### Point defects in crystals that contain niobium: maximum shift of a host atom and density of states near the Fermi level

The table below lists the maximum shift of a host atom and density of states near the Fermi level of 19 point defects in crystals that contain niobium, which we calculate with PBEsol in the unnamed code.

| crystal | crystal structure | defect | max. shift of a host atom (Å) | DOS within 0.4 eV of the Fermi level (states/eV per atom) |
|---|---|---|---|---|
| HfTi2NbO8 | Cm | Ti interstitial, cell of 37 atoms | 2.6 | 0.370 |
| NbW2CN2 | C2 | N interstitial, cell of 25 atoms | 0.6 | 0.272 |
| NbVO4 | P2_1/c | O vacancy (next to 1 Nb and 2 V), cell of 35 atoms | 0.3 | 0.458 |
| Ti3NbSi3Ge | Pm | Si-on-Ti antisite (site 3 of 3), cell of 32 atoms | 0.3 | 0.552 |
| NbS2 | – | Nb-on-S antisite, sheet, cell of 36 atoms | 0.2 | 0.581 |
| TiNbSi4 | Amm2 | Ti vacancy, cell of 29 atoms | 0.2 | 0.315 |
| TaNbAsP | Imm2 | As-on-Ta antisite, cell of 36 atoms | 0.2 | 0.327 |
| TiTa2Nb2N5 | I4/mmm | Ta vacancy, cell of 49 atoms | 0.1 | 0.391 |
| Nb10Si6C | P-31m | Nb vacancy (site 3 of 3), cell of 33 atoms | 0.1 | 0.472 |
| Hf3Nb5N8 | Pmm2 | Nb vacancy (site 3 of 4), cell of 31 atoms | 0.1 | 0.295 |
| Ta5NbN6 | Pm | N vacancy (site 1 of 6), cell of 23 atoms | 0.1 | 0.228 |
| NbPt2Si3 | Pmc2_1 | Si vacancy (next to 1 Nb, 5 Pt and 2 Si), cell of 23 atoms | 0.1 | 0.450 |
| Ta2NbAl12W | Pmmm | Al vacancy (site 5 of 6), cell of 31 atoms | 0.1 | 0.244 |
| Ti5NbN6 | C2/m | Nb-on-Ti antisite (site 1 of 3), cell of 36 atoms | 0.1 | 0.418 |
| HfTaNb4N6 | Amm2 | N vacancy (next to 1 Hf, 3 Nb and 2 Ta), cell of 23 atoms | 0.0 | 0.319 |
| NbAlCo2 | Heusler | Co-on-Nb antisite, cell of 32 atoms | 0.0 | 0.643 |
| NbW3 | P4/mmm | Nb-on-W antisite (next to 8 W), cell of 32 atoms | 0.0 | 0.432 |
| Nb4WMo5 | P4/mmm | Nb-on-W antisite, cell of 40 atoms | 0.0 | 0.611 |
| Ta2NbN3 | P-62c | Ta-on-Nb antisite, cell of 36 atoms | 0.0 | 0.114 |

Comparing the maximum shift of a host atom with the density of states near the Fermi level, we see no consistent pattern in this table. Splitting the table, we find a mean density of states near the Fermi level of 0.271 states/eV per atom for the 6 crystals that contain tantalum and of 0.451 states/eV per atom for the rest.